**Debye temperature, Poisson's ratio, elastic constant C44 and maximum zone-centre phonon frequency without LO shift of elemental crystals**

Here you will find calculated values of the Debye temperature, Poisson's ratio, elastic constant C44 and maximum zone-centre phonon frequency without LO shift for 17 elemental crystals. The calculations were done with r2SCAN in VASP.

| crystal | elastic Debye temperature (K) | Poisson's ratio | C44 (GPa) | max. phonon at Γ, no LO shift (cm⁻¹) |
|---|---|---|---|---|
| Pb (diamond) | 104.5 | 0.3550 | 13.81 | 111.5 |
| Te (P3_121) | 138.7 | 0.2188 | 24.11 | 142.3 |
| Te (P3_221) | 139.2 | 0.2164 | 24.14 | 142.3 |
| Au (hcp) | 146.0 | 0.4264 | 19.65 | 134.4 |
| Pd (P6_3/mmc) | 201.5 | 0.4346 | 29.71 | 219.5 |
| Zr (P6/mmm) | 325.5 | 0.2770 | 41.51 | 157.0 |
| Sc (hcp) | 346.5 | 0.2839 | 24.47 | 236.2 |
| Ir (hcp) | 362.8 | 0.3185 | 103.50 | 199.0 |
| Cu (hcp) | 367.8 | 0.3427 | 46.79 | 254.7 |
| Re (hcp) | 397.1 | 0.3030 | 165.58 | 114.3 |
| Rh (hcp) | 415.6 | 0.3268 | 76.92 | 245.4 |
| Co (hcp) | 446.5 | 0.3384 | 85.61 | 119.7 |
| Ni (hcp) | 468.5 | 0.3166 | 59.00 | 293.4 |
| Os (hcp) | 480.4 | 0.2390 | 269.65 | 218.9 |
| Ru (hcp) | 573.6 | 0.2412 | 200.86 | 260.0 |
| Si (diamond) | 662.0 | 0.2133 | 82.50 | 518.5 |
| C (diamond) | 2272.3 | 0.0705 | 587.98 | 1322.8 |

C has the highest maximum zone-centre phonon frequency without LO shift in this set, 1322.8 cm⁻¹, while Pb has the lowest, 111.5 cm⁻¹. As a general tendency, the Debye temperature is higher where the maximum zone-centre phonon frequency without LO shift is higher.

Compare Pd with Co. Although Pd has the higher maximum zone-centre phonon frequency without LO shift (219.5 cm⁻¹, against 119.7 cm⁻¹ for Co), its Debye temperature of 201.5 K is lower than the 446.5 K of Co. A further exception is Zr compared with Re: Zr has the higher maximum zone-centre phonon frequency without LO shift (157.0 cm⁻¹ against 114.3 cm⁻¹), yet its Debye temperature of 325.5 K is lower than the 397.1 K found for Re.